We ran r2SCAN calculations in the unnamed plane-wave code on 9 crystals of space group Amm2, and the table shows the resulting density and volume per atom. The mean atomic mass is not a result of the calculations but follows directly from the chemical formula.

```
crystal      density (g/cm³)  mean atomic mass (u)  volume per atom (Å³)
Ti2Al3Si                3.69                  34.1                15.377
Mg5Zn2Al                3.07                  34.9                18.907
LiGaS2                  3.05                  35.2                19.172
BaNb6O16                5.21                  41.3                13.177
Al6Cu3IrRu4             8.57                  67.8                13.128
Zn4TeSe2S               5.15                  72.4                23.339
HfTa2Nb3N6             11.59                  75.3                10.781
TaAlCu                 10.47                  90.5                14.350
TiTaNb5Ru7             10.63                 100.1                15.634
```

Zn4TeSe2S shows the largest volume per atom in this set, 23.339 Å³, and HfTa2Nb3N6 the smallest, 10.781 Å³. The volume per atom and the density broadly move in opposite directions here, with a larger volume per atom typically paired with a lower density. The tendency does not hold for TiTaNb5Ru7 and BaNb6O16. Although the volume per atom of TiTaNb5Ru7 is larger (15.634 Å³ against 13.177 Å³), its density is higher than that of BaNb6O16 (10.63 g/cm³ against 5.21 g/cm³). Because density is the mean atomic mass over the volume per atom, the heavier atoms of TiTaNb5Ru7 (100.1 u on average, against 41.3 u for BaNb6O16) account for its higher density, even though each of its atoms has more room than in BaNb6O16. A further exception is found in Zn4TeSe2S and Mg5Zn2Al, where Zn4TeSe2S has the larger volume per atom of the two (23.339 Å³ versus 18.907 Å³) while its density (5.15 g/cm³) is higher than that of Mg5Zn2Al (3.07 g/cm³). Although Zn4TeSe2S has the larger volume per atom, it is the denser of the two because its atoms are heavier on average, with a mean atomic mass of 72.4 u against 34.9 u for Mg5Zn2Al. Since density is the mean atomic mass divided by the volume per atom, this is enough to explain the difference. For the 3 crystals that contain niobium, the volume per atom averages 13.197 Å³, whereas the other crystals come to 17.379 Å³ on average.